Table of mean nearest-neighbour distance and band gap for crystals that contain oxygen

Below are 15 crystals that contain oxygen with their mean nearest-neighbour distance and band gap. All values were calculated with PBE using VASP.

```
crystal    structure  mean nearest-neighbour distance (Å)  band gap (eV)
Hf5As5O2        C2/m                               2.4048           0.00
Ba2LiOsO6      Fm-3m                               2.1390           0.00
LaTaO4          R-3m                               2.1433           2.63
Mg4Zn3O7        Imm2                               2.1292           2.09
LiAlPb2O6       Pmm2                               2.0347           0.00
Ce2TeO2       I4/mmm                               2.5832           0.00
TiIrO4          Pmmm                               1.9791           0.00
ZnNi4O5         Immm                               2.0978           0.00
TiCO4         Pmn2_1                               1.5107           0.72
Zr2NbGeO8      P-4m2                               2.0096           0.00
TaAsO5          Pnma                               1.7600           3.07
Sr3Mo2O7      I4/mmm                               2.1471           0.00
SrSc2NbO6        R32                               2.0158           0.00
RbLaHf2O6     P4/mmm                               2.2294           3.37
La2AlBiO6        R-3                               2.0842           2.00
```

At 2.5832 Å, the mean nearest-neighbour distance of Ce2TeO2 is the largest mean nearest-neighbour distance here. The smallest mean nearest-neighbour distance is that of TiCO4, at 1.5107 Å. Sorting by band gap doesn't bring the mean nearest-neighbour distance into any clear order here.

PBE usually underestimates band gaps compared with measurements.